### Point defects in crystals that contain tellurium: distance to the site's neighbours and change in volume per atom

VASP calculations at the PBE level gave the distance to the site's neighbours and change in volume per atom of the 9 point defects in crystals that contain tellurium listed here.

| crystal | crystal structure | defect | mean distance to neighbours (Å) | change in volume (%) |
|---|---|---|---|---|
| MgZnTe2 | P-4m2 | P-doped, cell of 32 atoms | 2.42 | −2.18 |
| ZnTe | zinc blende | 6.25% As | 2.44 | −1.72 |
| ZnCdHg2Te4 | Pmm2 | 6.25% As | 2.54 | −1.94 |
| ZnCd3Te2Se2 | P3m1 | Al-doped, cell of 32 atoms | 2.67 | −0.44 |
| Cr5Te8 | P-3m1 | 20% V | 2.81 | −0.95 |
| InTe | I4/mcm | Pb-doped, cell of 32 atoms | 3.08 | −0.16 |
| Sn4TeSe2S5 | Cm | I-doped, cell of 24 atoms | 3.12 | 2.10 |
| TaTe4 | Cccm | Bi-doped, cell of 30 atoms | 3.17 | 3.84 |
| Sn2TeSe | R-3m | 25% I | 3.45 | 2.71 |

The largest distance to the site's neighbours belongs to Sn2TeSe with 25% I, the smallest to P-doped MgZnTe2. Where the change in volume per atom is larger, the distance to the site's neighbours is mostly larger as well. ZnTe with 6.25% As runs against this: its change in volume per atom is larger than that of ZnCdHg2Te4 with 6.25% As (−1.72 % against −1.94 %), but its distance to the site's neighbours is smaller (2.44 Å against 2.54 Å). The distance to the site's neighbours averages 2.52 Å over the 4 crystals that contain zinc and 3.13 Å over all others.